Listed below are 8 crystals of space group Pm-3m together with their volume per atom, minimum optical phonon frequency, maximum zone-centre phonon frequency without LO shift and formation energy. These quantities were computed at the PET-OMat-S level, and UPET 0.3.1 was used for all calculations.

```
crystal   volume per atom (Å³)  min. optical phonon at Γ (cm⁻¹)  max. phonon at Γ, no LO shift (cm⁻¹)  formation energy (eV/atom)
GaIn3Br3                 30.78                            23.82                                111.16                       -0.55
ZnSn3S4                  23.16                          -106.76                                126.18                       -0.36
In4Se3S                  25.32                            11.10                                132.84                       -0.42
Ca3CS                    23.66                           -96.71                                385.34                       -0.51
In4C3N                   13.71                           118.00                                465.06                        1.18
Mg3InC                   18.22                           130.81                                485.69                        0.12
Fe3NiP                   14.08                          -136.62                                580.01                        0.46
Ti3InC                   15.31                           166.46                                642.75                       -0.57
```

- The volume per atom ranges from 13.71 Å³ for In4C3N to 30.78 Å³ for GaIn3Br3.
- On the whole, crystals with a higher maximum zone-centre phonon frequency without LO shift are found to have a smaller volume per atom.
- An exception is found for Ti3InC and In4C3N. The maximum zone-centre phonon frequency without LO shift of Ti3InC is higher (642.75 cm⁻¹ against 465.06 cm⁻¹), yet its volume per atom is larger (15.31 Å³ against 13.71 Å³).
- For the 3 crystals that contain sulfur, the volume per atom averages 24.05 Å³, against 18.42 Å³ for all other entries.

As is conventional, imaginary phonon frequencies are reported as negative numbers in the table. A structure for which such a frequency is found is not stable in this form.